## Crystals of space group Pm: net spin moments per atom

The table below gives the net spin moments per atom of 12 crystals of space group Pm, calculated with PBE in CP2K. The crystal structures were relaxed beforehand with a different method, PBEsol. Unlike the other columns, the mean atomic mass needs no calculation, since the formula alone fixes it.

```json
[
  {"crystal": "Cr2BiSb3", "mean atomic mass (u)": 113, "net moment per atom (μB)": 0.958},
  {"crystal": "CoPd4PtGe3", "mean atomic mass (u)": 100, "net moment per atom (μB)": 0.000},
  {"crystal": "CoPd4PtSiGe2", "mean atomic mass (u)": 95, "net moment per atom (μB)": 0.000},
  {"crystal": "CoPd4PtSi2Ge", "mean atomic mass (u)": 90, "net moment per atom (μB)": 0.000},
  {"crystal": "HfTiNb4Mn2P4", "mean atomic mass (u)": 69, "net moment per atom (μB)": 0.340},
  {"crystal": "Hf3Nb2Cr3N8", "mean atomic mass (u)": 62, "net moment per atom (μB)": 0.426},
  {"crystal": "Cd3CuSn2O8", "mean atomic mass (u)": 55, "net moment per atom (μB)": 0.071},
  {"crystal": "ZrHfV2O8", "mean atomic mass (u)": 42, "net moment per atom (μB)": 0.167},
  {"crystal": "CrCuSO", "mean atomic mass (u)": 41, "net moment per atom (μB)": 0.000},
  {"crystal": "MnRhB2P2", "mean atomic mass (u)": 40, "net moment per atom (μB)": 0.343},
  {"crystal": "Ti3Nb2Cr3N8", "mean atomic mass (u)": 37, "net moment per atom (μB)": 0.396},
  {"crystal": "MnCoB2P2", "mean atomic mass (u)": 33, "net moment per atom (μB)": 0.196}
]
```

Sorting the table by mean atomic mass does not put the net spin moment per atom in any recognisable order. Among the crystals that contain germanium, of which there are 3, the net spin moment per atom averages 0.000 μB. The rest of the table averages 0.322 μB.